# Table of band gap and maximum atomic spin moment for sheets that contain platinum

The table below lists 11 sheets that contain platinum. For each crystal it gives the band gap and maximum atomic spin moment. All values were calculated with PBE in VASP.

| crystal | band gap (eV) | max. spin moment of an atom (μB) |
|---|---|---|
| PtMoTe4 | 0.00 | 0.614 |
| VPt2S6 | 0.00 | 1.061 |
| V2PtSnSe4S4 | 0.00 | 1.122 |
| VPtSe2S2 | 0.00 | 1.188 |
| VPt2Se6 | 0.00 | 1.247 |
| VPt2Te6 | 0.00 | 1.637 |
| MnPtS4 | 0.69 | 2.970 |
| MnPtSeS3 | 0.59 | 2.984 |
| MnPtSe2S2 | 0.43 | 3.019 |
| MnPtSe3S | 0.39 | 3.023 |
| MnPtSe4 | 0.27 | 3.071 |

There is a tendency in the table. Crystals with a larger maximum atomic spin moment generally show a larger band gap. It holds for most crystals, but not necessarily for all. Here is one exception. The maximum atomic spin moment of MnPtSe4 is 3.071 μB, and that of MnPtS4 is 2.970 μB. So MnPtSe4 has the larger maximum atomic spin moment. But the band gap of MnPtSe4 is smaller: 0.27 eV, compared with 0.69 eV for MnPtS4. Which crystal has the largest maximum atomic spin moment? The answer is MnPtSe4, with 3.071 μB. The smallest maximum atomic spin moment is found for PtMoTe4, with 0.614 μB.